Scope: 10 crystals that contain molybdenum. Quantities: minimum optical phonon frequency and mean nearest-neighbour distance. Method: SevenNet-l3i5, run in SevenNet.

```
crystal    structure  min. optical phonon at Γ (cm⁻¹)  mean nearest-neighbour distance (Å)
WMoO6           P4mm                             -106                               1.8534
ReMoO6          Pmm2                             -141                               1.8672
MoTeO6        P2_1/m                             -132                               1.8809
NbMoSi3C5       P3m1                               37                               1.9409
Ti2VMo2N5        R3m                             -105                               2.0945
TaNbMoC3        I4mm                              -87                               2.1955
HfMo2N3        P-6m2                               47                               2.1967
W2MoSi6         C2/m                              102                               2.6058
MoSiGe        P4/mmm                              115                               2.6468
CuAg2Mo2        I4mm                               78                               2.6918
```

Sorting by mean nearest-neighbour distance shows a tendency: a larger mean nearest-neighbour distance is usually paired with a higher minimum optical phonon frequency. The tendency does not hold for ReMoO6 and WMoO6. Although ReMoO6 has the larger mean nearest-neighbour distance, 1.8672 Å against 1.8534 Å, its minimum optical phonon frequency of -141 cm⁻¹ is lower than the -106 cm⁻¹ of WMoO6.

In the table below, negative phonon frequencies denote imaginary modes. An imaginary mode indicates that the structure is not stable in this form.